We begin with a table of 8 point defects in crystals that contain tellurium, giving the defect formation energy and maximum shift of a host atom of each as calculated with rev-vdW-DF2 in the program VASP 6.6.1.

| crystal | crystal structure | defect | defect formation energy (eV) | max. shift of a host atom (Å) |
|---|---|---|---|---|
| GaGe2SbTe5 | P3m1 | Sb-on-Te antisite (next to 3 Ga), cell of 36 atoms | 0.62 | 0.114 |
| Pt4TeSe3S4 | Cm | Se-on-Pt antisite (next to 4 S and 2 Se), cell of 24 atoms | 1.75 | 0.162 |
| TaMoTe4 | P-6m2 | Te vacancy (next to 3 Mo), cell of 23 atoms | 3.13 | 0.088 |
| WMoTe4 | P-6m2 | Mo-on-Te antisite (next to 3 W), cell of 24 atoms | 3.91 | 0.301 |
| GeSb2Te4 | R3m | O interstitial, cell of 29 atoms | -1.03 | 0.526 |
| Ge2SnTe2Se | P3m1 | Ge vacancy (next to 3 Se and 3 Te), cell of 23 atoms | 0.72 | 0.505 |
| Ge2As2Te5 | P-3m1 | Te-on-As antisite, cell of 36 atoms | 0.62 | 0.190 |
| AlBiSb2Te5 | P3m1 | Sb-on-Te antisite (site 4 of 5), cell of 36 atoms | 0.22 | 0.089 |

No clear tendency links the defect formation energies to the maximum shifts of a host atom of these crystals. If we group together the 3 crystals that contain antimony, their defect formation energies average -0.06 eV. The other crystals average 2.03 eV.